For 6 crystals with the cubic perovskite structure, we calculated the maximum zone-centre phonon frequency without LO shift, lattice parameter a and effective hole mass with PBEsol, using ABINIT. The results are collected in the table below.

| crystal | max. phonon at Γ, no LO shift (cm⁻¹) | a (Å) | hole mass (mₑ) |
|---|---|---|---|
| CsPbI3 | 77.21 | 6.26 | 0.11 |
| RbPbI3 | 89.43 | 6.23 | 0.11 |
| RbSnF3 | 119.02 | 4.68 | 0.21 |
| KSnF3 | 129.11 | 4.65 | 0.21 |
| YAlO3 | 802.02 | 3.67 | 0.73 |
| CaLiH3 | 1261.47 | 3.58 | 0.25 |

As a rule, the maximum zone-centre phonon frequency without LO shift tends to be higher where the effective hole mass is larger. Compare YAlO3 and CaLiH3: YAlO3 has a larger effective hole mass, 0.73 mₑ against 0.25 mₑ, and still its maximum zone-centre phonon frequency without LO shift of 802.02 cm⁻¹ is lower than the 1261.47 cm⁻¹ of CaLiH3.